Below are band gap and electron affinity of 6 films that contain nitrogen. All values were calculated with HSE06+D3(BJ) in the unnamed plane-wave code. The crystal structures were relaxed beforehand with PBEsol.

```
crystal          crystal structure    film  band gap (eV)  electron affinity (eV)
Y2ScGaN4(11-20)                R3m   8.2 Å           1.61                     1.9
Sc4InN5(100)                  C2/m  18.4 Å           0.46                     3.2
AlN(001)                 rock salt  16.2 Å           4.32                     1.0
YSc3InN5(110)                 I4mm   9.2 Å           1.80                     2.2
SiGeSnN4(010)               P2_1/m   7.8 Å           1.19                     5.1
Sc5AlN6(100)                  C2/m   6.6 Å           1.54                     2.2
```

A smaller band gap is mostly found in crystals whose electron affinity is larger. An exception: YSc3InN5(110) has a larger electron affinity than Y2ScGaN4(11-20) (2.2 eV against 1.9 eV), while its band gap is larger (1.80 eV against 1.61 eV). SiGeSnN4(010) has the largest electron affinity in the table, 5.1 eV, and AlN(001) the smallest, 1.0 eV.